The values of Poisson's ratio and minimum optical phonon frequency shown here for 15 crystals of space group P-4m2 were obtained from calculations with MACE-MPA-0, run in MACE 0.3.16. The mean atomic mass is not a result of the calculations, but follows directly from the chemical formula.

```
crystal,Poisson's ratio,mean atomic mass (u),min. optical phonon at Γ (cm⁻¹)
In2AsP,0.323,84,65
GaIn3Pt2,0.379,134,63
Mn2Ni3Cu3,0.297,60,126
Si3Ge,0.260,39,135
Pt2NCl,0.415,110,65
GaInP2,0.291,62,80
TiAlN2,0.319,26,214
In2PN,0.346,69,78
Fe3Co2Pt7,0.311,138,69
AlInAs2,0.320,73,79
AlIn5P6,0.313,66,50
Mn2Ni3Ag3,0.341,76,89
B2SbAs,0.310,55,127
LiGa3As2Se2,0.277,65,54
Mn2Ni3Au3,0.342,110,71
```

The highest Poisson's ratio in the table belongs to Pt2NCl (0.415), the lowest to Si3Ge (0.260). As a rule, though not without exceptions, the Poisson's ratio is higher for crystals whose mean atomic mass is higher. The tendency does not hold for Fe3Co2Pt7 and In2PN. Although the mean atomic mass of Fe3Co2Pt7 is higher (138 u compared with 69 u), its Poisson's ratio of 0.311 is lower than the 0.346 of In2PN. The series Mn2Ni3Cu3 0.297, Mn2Ni3Ag3 0.341, Mn2Ni3Au3 0.342 differs in a single element, taken from successive rows of one group, and its Poisson's ratio grows with every step.